Listed below are the volume per atom and density of 19 crystals of space group R3m, as obtained from calculations at the r2SCAN level with the unnamed plane-wave code. The column for mean atomic mass is derived from the chemical formulae rather than from the calculations. Whether all of these crystals can actually be made is not shown by calculations of this kind, and some of them exist only on paper.

```
crystal      volume per atom (Å³)  mean atomic mass (u)  density (g/cm³)
Si2SnC                     18.034                  46.7              4.3
AlGaCO                     11.999                  31.2              4.3
SrZrO2                     19.152                  52.7              4.6
Ga4SbP3                    22.247                  61.7              4.6
Zr2Si3Ge3C2                17.896                  50.9              4.7
TiZnCO                     12.399                  35.3              4.7
GaIn3SbP3                  26.426                  78.6              4.9
SiGeSn2                    28.133                  84.5              5.0
In4P3N                     23.088                  70.8              5.1
AlIn3Sb3As                 31.878                 101.5              5.3
ZnBeTe2                    25.595                  82.4              5.3
AlGa7Sb6N2                 24.272                  79.6              5.4
GaIn3As4                   27.074                  89.2              5.5
ZrTiC                      15.167                  50.4              5.5
Ga7Sb6N                    26.419                  88.0              5.5
In4As2PN                   24.377                  81.8              5.6
HgPbAsBr                   36.667                 140.7              6.4
ZnAlTlO4                   11.747                  51.5              7.3
CuAgPdSn                   16.306                  99.1             10.1
```

The largest volume per atom in the table belongs to HgPbAsBr, with 36.667 Å³. At the other end of the range lies ZnAlTlO4, with 11.747 Å³. On the whole, a higher mean atomic mass is accompanied by a larger volume per atom. An exception is CuAgPdSn. Its mean atomic mass (99.1 u) is higher than that of GaIn3SbP3 (78.6 u), yet its volume per atom, 16.306 Å³, is smaller than the 26.426 Å³ of GaIn3SbP3. Averaged over the 4 crystals that contain oxygen, the volume per atom is 13.824 Å³. The remaining crystals average 24.239 Å³.